## The basal-plane product of resistivity and mean free path and volume per atom of elemental crystals from calculation

For 8 elemental crystals, the basal-plane product of resistivity and mean free path and volume per atom listed in the table are results of calculations carried out with VASP at the AM05 level.

| crystal | structure | basal-plane product of resistivity and mean free path (×10⁻¹⁶ Ω m²) | volume per atom (Å³) |
|---|---|---|---|
| Y | hcp | 14.644 | 31.623 |
| Mg | hcp | 9.803 | 22.565 |
| Zr | hcp | 15.198 | 22.507 |
| Ti | P6/mmm | 13.261 | 16.422 |
| Tc | hcp | 5.477 | 13.893 |
| Os | hcp | 6.397 | 13.791 |
| Ru | hcp | 5.109 | 13.229 |
| Be | hcp | 16.414 | 7.891 |

The largest basal-plane product of resistivity and mean free path in the set belongs to Be (16.414 ×10⁻¹⁶ Ω m²), and the smallest to Ru (5.109 ×10⁻¹⁶ Ω m²). No consistent connection between the basal-plane product of resistivity and mean free path and the volume per atom emerges from these data.